**Computed densities of states near the Fermi level for crystals that contain platinum**

Calculations with r2SCAN in VASP gave the densities of states near the Fermi level of 6 crystals that contain platinum, which are listed in the table. All structures were taken from prior relaxations with rev-vdW-DF2. The mean atomic mass column followed directly from each formula and was not calculated.

\begin{tabular}{lrr}
\hline
crystal & mean atomic mass (u) & DOS within 0.2 eV of the Fermi level (states/eV per atom) \\
\hline
PtMoTe4 (P2/m) & 134 & 0.61 \\
Pt2Si3Sn2C3 (R3m) & 75 & 0.20 \\
PtMoS4 (P-6m2) & 70 & 0.47 \\
TaPtSnS6 (P3m1) & 76 & 0.22 \\
PtReTe4 (P2/m) & 149 & 0.52 \\
TaPtS4 (P2/m) & 84 & 0.55 \\
\hline
\end{tabular}

The density of states near the Fermi level was highest for PtMoTe4, with 0.61 states/eV per atom, and lowest for Pt2Si3Sn2C3, with 0.20 states/eV per atom. Where the density of states near the Fermi level was higher, the mean atomic mass was usually higher too. PtMoTe4 and PtReTe4 went against this tendency. PtMoTe4 had the higher density of states near the Fermi level (0.61 states/eV per atom against 0.52 states/eV per atom), yet its mean atomic mass (134 u) was lower than that of PtReTe4 (149 u).